### Band gap and ionisation energy of films that contain aluminium

Here are 18 films that contain aluminium. We calculated their band gap and ionisation energy with WC, using GPAW. One thing to know: the crystal structures came from an earlier relaxation with PBE.

```
crystal            crystal structure                    film  band gap (eV)  ionisation energy (eV)
AlGaPN(11-20)                    R3m                   7.1 Å          0.931                     5.4
Ga3AlN4(11-20)                  P3m1                   8.0 Å          1.810                     5.8
Al3SbAs2(11-20)                 P3m1                   8.3 Å          0.932                     5.0
Al6As5P(10-10)                  P31m                  12.0 Å          1.564                     5.3
Al2InSb2As(11-20)               P3m1                   8.7 Å          0.862                     4.9
NbAlO4(001)                     C2/m                  18.7 Å          2.986                     7.0
Al3AsP2(010)                    Imm2                  11.8 Å          1.008                     5.5
GaAlN2(11-20)                    R3m                   7.9 Å          1.816                     5.7
AlGa2Sb2As(100)                 Imm2                   8.6 Å          0.515                     4.6
AlGa2P2N(100)                   Imm2                   7.3 Å          0.417                     5.2
AlGaSbP(11-20)                   R3m                   8.3 Å          0.954                     5.1
TaAlO4(001)                     C2/m                  12.4 Å          3.822                     6.9
AlInBiSb(11-20)                  R3m                   9.2 Å          0.635                     4.6
AlGaInP3(11-20)                 P3m1                   8.0 Å          1.363                     5.5
LiAlO2(001)                 P4_12_12                   7.9 Å          3.733                     6.3
AlGaO3(0001)                     R-3                   4.5 Å          2.734                     6.0
Al2Ga3N5(110)                      –  8 Å, Al at the surface          1.453                     5.4
AlBPN(11-20)                    P3m1                   9.5 Å          1.582                     5.1
```

For the band gap, the two ends are TaAlO4(001) at 3.822 eV and AlGa2P2N(100) at 0.417 eV. Put the ionisation energy next to the band gap. Mostly, when one goes up, so does the other. Here's an exception. The ionisation energy of AlGaPN(11-20), 5.4 eV, is higher than the 5.1 eV of AlBPN(11-20). Even so, the band gap of AlGaPN(11-20) is smaller: 0.931 eV, where AlBPN(11-20) has 1.582 eV. Here's another one. Al3AsP2(010) has the higher ionisation energy, 5.5 eV against 5.3 eV for Al6As5P(10-10). But its band gap is smaller: 1.008 eV against 1.564 eV. Split the table. The 4 crystals that contain oxygen have a mean band gap of 3.319 eV. The others have 1.132 eV.